## Volume per atom, lattice parameter c and formation energy calculated for crystals of space group Pc that contain arsenic

We calculated the volume per atom, lattice parameter c and formation energy of 7 crystals of space group Pc that contain arsenic with PBE, using GPAW 26.7.0, and collect the results in the table below.

```
crystal	volume per atom (Å³)	c (Å)	formation energy (eV/atom)
Al3Ga3Sb4As2	27.960	7.398	-0.212
AlGaSbAs	26.740	7.311	-0.273
ScAlGa2As4	25.166	7.129	-0.466
Al4As3P	22.883	6.950	-0.518
Nb2AsP	16.820	6.270	-0.855
TaNbAsP	16.796	6.261	-0.795
Fe2SbAsS2	15.695	5.916	-0.386
```

The order of the crystals by volume per atom reproduces their order by lattice parameter c exactly.